### Calculated values of mean nearest-neighbour distance and surface energy for films with (010) faces that contain silicon

The table lists the mean nearest-neighbour distance and surface energy of 17 films with (010) faces that contain silicon, calculated with PET-OMAD-S in UPET.

```json
[
  {"crystal": "CaMgSi(010)", "crystal structure": "Pnma", "film": "11.0 Å", "mean nearest-neighbour distance (Å)": 2.786, "surface energy (J/m²)": 1.036},
  {"crystal": "Ba2Si3Ge(010)", "crystal structure": "Imm2", "film": "9.4 Å", "mean nearest-neighbour distance (Å)": 2.656, "surface energy (J/m²)": 0.691},
  {"crystal": "Zr2SiGe(010)", "crystal structure": "P2_1/m", "film": "3.9 Å", "mean nearest-neighbour distance (Å)": 2.570, "surface energy (J/m²)": 1.873},
  {"crystal": "WMoSi4(010)", "crystal structure": "Cmmm", "film": "15.6 Å", "mean nearest-neighbour distance (Å)": 2.560, "surface energy (J/m²)": 2.444},
  {"crystal": "HfSi(010)", "crystal structure": "Pnma", "film": "9.4 Å", "mean nearest-neighbour distance (Å)": 2.543, "surface energy (J/m²)": 2.001},
  {"crystal": "TiSiGe(010)", "crystal structure": "Fdd2", "film": "10.8 Å", "mean nearest-neighbour distance (Å)": 2.540, "surface energy (J/m²)": 1.855},
  {"crystal": "YNbSi4(010)", "crystal structure": "Amm2", "film": "7.3 Å", "mean nearest-neighbour distance (Å)": 2.535, "surface energy (J/m²)": 1.631},
  {"crystal": "TiTaSi2(010)", "crystal structure": "P-6m2", "film": "5.8 Å", "mean nearest-neighbour distance (Å)": 2.525, "surface energy (J/m²)": 1.954},
  {"crystal": "SiGe2Pb(010)", "crystal structure": "Cm", "film": "8.4 Å", "mean nearest-neighbour distance (Å)": 2.491, "surface energy (J/m²)": 0.799},
  {"crystal": "ZrHfSi4(010)", "crystal structure": "Amm2", "film": "3.7 Å", "mean nearest-neighbour distance (Å)": 2.464, "surface energy (J/m²)": 2.030},
  {"crystal": "Pt2SiGe(010)", "crystal structure": "Pmc2_1", "film": "18.2 Å", "mean nearest-neighbour distance (Å)": 2.419, "surface energy (J/m²)": 1.877},
  {"crystal": "PtSi(010)", "crystal structure": "Pnma", "film": "9.0 Å", "mean nearest-neighbour distance (Å)": 2.382, "surface energy (J/m²)": 1.691},
  {"crystal": "Si2Ge2SnC(010)", "crystal structure": "Imm2", "film": "7.8 Å", "mean nearest-neighbour distance (Å)": 2.216, "surface energy (J/m²)": 1.081},
  {"crystal": "Si4GeC3(010)", "crystal structure": "Cm", "film": "6.4 Å", "mean nearest-neighbour distance (Å)": 1.898, "surface energy (J/m²)": 1.283},
  {"crystal": "SnSiO4(010)", "crystal structure": "Cmmm", "film": "6.4 Å", "mean nearest-neighbour distance (Å)": 1.847, "surface energy (J/m²)": 1.070},
  {"crystal": "MgSiN2(010)", "crystal structure": "Pna2_1", "film": "16.2 Å", "mean nearest-neighbour distance (Å)": 1.807, "surface energy (J/m²)": 2.079},
  {"crystal": "Si2GeC5(010)", "crystal structure": "Cm", "film": "7.5 Å", "mean nearest-neighbour distance (Å)": 1.679, "surface energy (J/m²)": 2.331}
]
```

- The largest mean nearest-neighbour distance in the table belonged to CaMgSi(010) (2.786 Å), the smallest to Si2GeC5(010) (1.679 Å).
- Across the entries, the mean nearest-neighbour distance and the surface energy varied without a clear pattern between them.
- The mean nearest-neighbour distance hardly differed between YNbSi4(010) (2.535 Å) and SiGe2Pb(010) (2.491 Å), while the surface energy did: 1.631 J/m² against 0.799 J/m².